## Bulk modulus and volume per atom for a set of crystals that contain palladium

For 10 crystals that contain palladium, the table shows the bulk modulus and volume per atom. These were obtained from PET-OMat-S calculations in UPET.

```
crystal       structure  bulk modulus (GPa)  volume per atom (Å³)
Co3Ni2Pd2          I4mm               182.0                 12.18
Co3Pd        Cu3Au type               167.9                 12.12
FePd            WC type               161.6                 13.86
Fe4CoNi2Pd         Amm2               151.2                 11.96
Co3PdSi8           C2/m               143.5                 13.57
Co2PdPtGe4           Pm               140.3                 15.06
Ti4PdPt3Si8          Pm               130.2                 15.81
MnFePd2           I-4m2               120.4                 14.43
Pd2Sb2PCl          P2_1                74.9                 21.06
Mn2CdPdSb2          R3m                63.4                 22.68
```

Of all crystals in the table, Co3Ni2Pd2 has the highest bulk modulus, at 182.0 GPa. The lowest bulk modulus belongs to Mn2CdPdSb2, at 63.4 GPa. The volume per atom and the bulk modulus tend to move in opposite directions. Where the volume per atom is larger, the bulk modulus is mostly lower. Co3Ni2Pd2 and Fe4CoNi2Pd go against this tendency. The volume per atom of Co3Ni2Pd2 is larger, 12.18 Å³ against 11.96 Å³. Yet its bulk modulus is higher, 182.0 GPa against 151.2 GPa. The mean bulk modulus is 157.0 GPa for the 5 crystals that contain cobalt. It is 110.1 GPa for the remaining crystals.